# Effective hole mass and volume per atom in a set of crystals that contain molybdenum

The table gives the effective hole mass and volume per atom of 9 crystals that contain molybdenum, all of which I computed at the PBE+D3(BJ) level using VASP 6.6.1.

<table>
<tr><th>crystal</th><th>hole mass (mₑ)</th><th>volume per atom (Å³)</th></tr>
<tr><td>WMo2S6 (P3m1)</td><td>0.673</td><td>17.237</td></tr>
<tr><td>MoS2 (P6_3/mmc)</td><td>0.707</td><td>17.265</td></tr>
<tr><td>Mo2TeSeS2 (Cm)</td><td>0.843</td><td>19.319</td></tr>
<tr><td>MoSeS (Imm2)</td><td>0.824</td><td>18.517</td></tr>
<tr><td>Mo4SeS7 (P3m1)</td><td>0.943</td><td>17.552</td></tr>
<tr><td>WMo2S6 (Cm)</td><td>0.748</td><td>17.239</td></tr>
<tr><td>Mo4Te3Se5 (Cm)</td><td>1.221</td><td>21.450</td></tr>
<tr><td>MoTeSe (C2/m)</td><td>1.453</td><td>22.043</td></tr>
<tr><td>Mo4Te3S5 (Cm)</td><td>1.116</td><td>19.875</td></tr>
</table>

The volume per atom ranges from 17.237 Å³ for WMo2S6 (P3m1) to 22.043 Å³ for MoTeSe. In general, the volume per atom is larger where the effective hole mass is larger, although the trend is not strict. Compare Mo4SeS7 and Mo2TeSeS2. The effective hole mass of Mo4SeS7 is larger (0.943 mₑ against 0.843 mₑ), but its volume per atom is smaller (17.552 Å³ against 19.319 Å³), contrary to the tendency. I find a mean volume per atom of 20.672 Å³ for the 4 crystals that contain tellurium, and of 17.562 Å³ for all others.